Below are the minimum direct gap, mean nearest-neighbour distance, surface energy and electron affinity of 9 films with (110) faces. All values come from calculations with PBEsol in Quantum ESPRESSO.

\begin{tabular}{lrrrrrr}
\hline
crystal & crystal structure & film & minimum direct gap (eV) & mean nearest-neighbour distance (Å) & surface energy (J/m²) & electron affinity (eV) \\
\hline
ScAlN2(110) & P4/mmm & 4.3 Å & 1.08 & 2.0408 & 1.243 & 2.462 \\
Y2Sc2InN5(110) & I4mm & 7.0 Å & 0.91 & 2.2272 & 1.032 & 2.589 \\
TaNO(110) & P2\_1/c & 7.0 Å & 1.86 & 1.9725 & 1.808 & 3.687 \\
InSb(110) & zinc blende & 4.6 Å & 1.32 & 2.7813 & 0.376 & 3.768 \\
LiInO2(110) & I4\_1/amd & 6.1 Å & 1.77 & 1.9387 & 1.423 & 3.783 \\
ZnSe(110) & zinc blende & 10.0 Å & 1.78 & 2.4018 & 0.420 & 3.868 \\
MgS(110) & rock salt & 5.5 Å & 0.76 & 2.5356 & 1.153 & 3.957 \\
PbSe(110) & rock salt & 17.4 Å & 0.63 & 2.8963 & 0.430 & 3.989 \\
SnSe(110) & rock salt & 12.6 Å & 0.38 & 2.8006 & 0.355 & 4.133 \\
\hline
\end{tabular}

There is a general trend in the table. When the minimum direct gap is larger, the mean nearest-neighbour distance is in most cases smaller. Not every pair follows the tendency. InSb(110) has the larger minimum direct gap (1.32 eV, compared with 0.91 eV for Y2Sc2InN5(110)), yet its mean nearest-neighbour distance is larger (2.7813 Å, compared with 2.2272 Å).